# A table of density of states near the Fermi level, outward shift of the neighbours, defect formation energy and maximum shift of a host atom for point defects in crystals that contain zirconium

We report the density of states near the Fermi level, outward shift of the neighbours, defect formation energy and maximum shift of a host atom of 16 point defects in crystals that contain zirconium, calculated at the PBEsol level with VASP.

| crystal | crystal structure | defect | DOS within 0.4 eV of the Fermi level (states/eV per atom) | mean outward shift of neighbours (Å) | defect formation energy (eV) | max. shift of a host atom (Å) |
|---|---|---|---|---|---|---|
| ZrTi2CN2 | I4mm | N-on-C antisite, cell of 30 atoms | 0.3 | 0.0 | −1.886 | 0.024 |
| Zr2CN | P4/nmm | C-on-N antisite, cell of 32 atoms | 0.2 | 0.0 | 1.984 | 0.024 |
| Zr4Al2CO | P-3m1 | O vacancy, cell of 31 atoms | 0.5 | 0.0 | 5.287 | 0.027 |
| ZrTa4C5 | R-3m | C vacancy (site 3 of 3), cell of 39 atoms | 0.3 | 0.0 | 0.533 | 0.047 |
| ZrHfN2 | I4_1/amd | N vacancy, cell of 31 atoms | 0.3 | 0.0 | 3.527 | 0.047 |
| ZrHf | WC type | Zr vacancy, +3% biaxial strain in the (0001) plane, cell of 35 atoms | 1.0 | 0.0 | 2.345 | 0.053 |
| ZrTiN2 | R-3m | Ti-on-Zr antisite, cell of 28 atoms | 0.4 | −0.1 | 0.111 | 0.053 |
| Zr2Hf3CN4 | Cm | Zr vacancy (next to 6 N), cell of 29 atoms | 0.2 | 0.1 | 3.055 | 0.105 |
| ZrHf4N5 | C2/m | Hf vacancy (site 1 of 2), cell of 29 atoms | 0.2 | 0.1 | 2.516 | 0.114 |
| Zr4C3N | Pm-3m | Zr vacancy (next to 4 C and 2 N), cell of 31 atoms | 0.2 | 0.1 | 7.420 | 0.128 |
| ZrTa2C3 | Immm | C vacancy (site 2 of 2), cell of 29 atoms | 0.3 | 0.1 | 0.729 | 0.133 |
| Zr2CS | P6_3/mmc | C-on-S antisite, cell of 32 atoms | 0.2 | −0.1 | 3.863 | 0.141 |
| ZrHfTa2O8 | Pm | Ta vacancy (site 1 of 2), cell of 23 atoms | 0.3 | 0.2 | 2.566 | 0.244 |
| ZrRuP | P-62m | P-on-Ru antisite, cell of 27 atoms | 0.5 | 0.0 | 1.034 | 0.280 |
| Zr4GeSb7 | Pm | Sb vacancy (site 7 of 7), cell of 23 atoms | 0.4 | −0.1 | 1.371 | 0.295 |
| ZrHfSe4 | R-3m | Se vacancy (next to 3 Hf, 3 Se and 1 Zr), cell of 23 atoms | 0.3 | −0.2 | 0.015 | 0.683 |

We find no clear connection between the outward shift of the neighbours and the maximum shift of a host atom in this set.